**Calculated Young's modulus, elastic constant C11 and formation energy of crystals of space group P4/mmm that contain ruthenium**

We calculated the Young's modulus, elastic constant C11 and formation energy of 10 crystals of space group P4/mmm that contain ruthenium. The method was PET-OMat-S, and the runs were done in UPET.

```
crystal     Young's modulus (GPa)  C11 (GPa)  formation energy (eV/atom)
FeRu6Sb                    256.79     316.08                       0.201
NiRu                       282.41     356.22                       0.170
MnRu3                      297.18     345.92                       0.097
Nb3AlRu2                   176.01     289.98                      −0.191
Ta2CoRu                    122.98     273.62                      −0.209
Ni2IrRuSi8                 122.15     188.85                      −0.395
Ti2TaNbRu4                 192.83     319.71                      −0.494
Ga2RhRu                    218.73     298.20                      −0.498
Al3CuRu2                   233.60     267.32                      −0.571
TaAlRu2                    286.04     359.99                      −0.653
```

For these crystals, the formation energy and the elastic constant C11 show no clear link. Group the crystals. The 3 that contain aluminium have a mean formation energy of −0.472 eV/atom. The remaining ones have a mean of −0.161 eV/atom.